The table below gives the substitution energy and gap between filled and empty levels of 6 manganese-doped crystals, as calculated with rVV10 in the unnamed code.

```
crystal  crystal structure                      defect  substitution energy (eV)  gap between filled and empty levels (eV)
ScInTe3             Cmc2_1  Mn-doped, cell of 30 atoms                       3.1                                     0.000
MoTe2             P6_3/mmc  Mn-doped, cell of 24 atoms                       0.9                                     0.000
WS2               P6_3/mmc  Mn-doped, cell of 24 atoms                       1.6                                     0.000
SnS2                P6_3mc  Mn-doped, cell of 54 atoms                      −0.2                                     0.502
HfS2             CdI2 type  Mn-doped, cell of 27 atoms                       3.5                                     0.641
GeSe                  Pnma  Mn-doped, cell of 32 atoms                       0.5                                     0.702
```

When the crystals are compared by gap between filled and empty levels and by substitution energy, no clear connection between the two is found. The defects are taken as neutral, and their energies refer to atoms exchanged with the pure elements.